### Results for crystals that contain strontium: band gaps

Here we have 9 crystals that contain strontium. Their band gaps were computed with r2SCAN, using VASP. The crystal structures had been relaxed beforehand, using PBEsol. Unlike the other columns, the mean atomic mass needs no calculation, since the formula fixes it.

```
crystal             mean atomic mass (u)  band gap (eV)
Sr2HfMnO6 (P4/mmm)                 50.47           0.00
Sr2ScReO6 (Fm-3m)                  50.24           0.00
SrCaMg4 (P6_3mc)                   37.49           0.00
SrCaSn (Pnma)                      82.14           0.52
SrMg2As2 (P-3m1)                   57.21           1.70
BaSrTi2O6 (P4mm)                   41.67           2.24
Sr2ZrTiO6 (P4/mbm)                 41.03           2.41
SrTaSbO6 (F-43m)                   54.04           3.48
Sr4Cl7F (P-43m)                    51.47           5.67
```

In this table, the band gap and the mean atomic mass show no clear relation to each other.

Whether all of these crystals can be made is not something these calculations show. A few of them exist only on paper.